## Gap between filled and empty levels and defect formation energy across point defects in crystals that contain calcium

The table below lists the gap between filled and empty levels and defect formation energy of 14 point defects in crystals that contain calcium, calculated with PBE in GPAW.

```
crystal,crystal structure,defect,gap between filled and empty levels (eV),defect formation energy (eV)
CsCaF3,cubic perovskite,"Ca-on-Cs antisite, cell of 35 atoms",0.25,1.46
Ca6BiPCl6,P4/mmm,"Cl vacancy (site 2 of 3), cell of 27 atoms",0.07,4.39
CaCdH4O4,–,"H vacancy (site 2 of 2), sheet, cell of 19 atoms",0.50,2.93
CaMgC4,Cm,"C vacancy (site 4 of 4), cell of 23 atoms",0.54,2.74
CaSO4,F-43m,"O vacancy, cell of 23 atoms",4.21,2.97
K2CaC2O6,R-3m,"C vacancy, cell of 32 atoms",0.05,7.82
SrCaTeS,R3m,"Sr-on-Ca antisite, cell of 28 atoms",1.57,-0.06
CaF2,fluorite,"O interstitial, cell of 25 atoms",3.46,3.39
Ca4LiGaAs4,Cm,"Ca vacancy (6-fold site), cell of 29 atoms",0.00,4.21
Ca3PI3,Pm-3m,"P vacancy, cell of 27 atoms",0.00,3.17
CaBe2As2,P-3m1,"As vacancy, cell of 44 atoms",0.00,3.64
BaCa2PbO,P4/mmm,"Ba vacancy, cell of 29 atoms",0.00,1.60
CaIn2As2,P6_3/mmc,"Li interstitial, cell of 31 atoms",0.00,0.05
CaMgH4,P2_1/m,"Ca vacancy, cell of 23 atoms",2.33,3.30
```

Whatever the defect formation energy, the gap between filled and empty levels varies without any evident dependence on it in this set. The defect formation energy ranges from −0.06 eV for the Sr-on-Ca antisite in SrCaTeS to 7.82 eV for the C vacancy in K2CaC2O6. The crystals the H vacancy in CaCdH4O4 and the O vacancy in CaSO4 have nearly the same defect formation energy, 2.93 eV and 2.97 eV, but their gap between filled and empty levels differs clearly, at 0.50 eV and 4.21 eV.